# Comparing surface energy and mean nearest-neighbour distance across films with (110) faces that contain phosphorus

Here we look at 6 films with (110) faces that contain phosphorus. Their surface energy and mean nearest-neighbour distance were calculated with MACE-MPA-0+D3(BJ), using MACE, and are given in the table.

<table>
<tr><th>crystal</th><th>crystal structure</th><th>film</th><th>surface energy (J/m²)</th><th>mean nearest-neighbour distance (Å)</th></tr>
<tr><td>NbP(110)</td><td>I4_1md</td><td>7.0 Å</td><td>2.67</td><td>2.440</td></tr>
<tr><td>BP(110)</td><td>zinc blende</td><td>9.6 Å</td><td>2.22</td><td>1.902</td></tr>
<tr><td>AlP(110)</td><td>zinc blende</td><td>5.8 Å</td><td>1.10</td><td>2.310</td></tr>
<tr><td>GaP(110)</td><td>zinc blende</td><td>11.5 Å</td><td>1.01</td><td>2.339</td></tr>
<tr><td>InP(110)</td><td>zinc blende</td><td>4.2 Å</td><td>0.68</td><td>2.500</td></tr>
<tr><td>SrCaPCl(110)</td><td>P4/mmm</td><td>12.1 Å</td><td>0.51</td><td>2.866</td></tr>
</table>

Crystals with a larger mean nearest-neighbour distance mostly have a lower surface energy. One case that goes against this is NbP(110) compared with AlP(110). With a mean nearest-neighbour distance of 2.440 Å against 2.310 Å, NbP(110) has the larger mean nearest-neighbour distance, but its surface energy of 2.67 J/m² is higher than the 1.10 J/m² of AlP(110).